**Computed elastic constant C12, elastic constant C11 and lattice parameter a for a set of crystals with the cubic perovskite structure**

The table below lists the elastic constant C12, elastic constant C11 and lattice parameter a of 7 crystals with the cubic perovskite structure. All values were calculated with SevenNet-l3i5 in SevenNet 0.13.0.

```
crystal  C12 (GPa)  C11 (GPa)   a (Å)
MgTiO3      106.18        341  3.8418
BaSnO3       78.63        261  4.1875
BaSiO3      170.19        246  3.8384
BaGeO3       96.07        231  3.9879
BaPbO3       55.04        198  4.3575
LaFeSe3      45.66        120  4.7961
CaCuH3       58.33         66  3.5953
```

In most cases, a crystal whose elastic constant C12 is higher also has an elastic constant C11 that is higher. The tendency does not hold for every pair. Compare BaSiO3 and MgTiO3: BaSiO3 has the higher elastic constant C12 (170.19 GPa against 106.18 GPa), while its elastic constant C11 is lower (246 GPa against 341 GPa).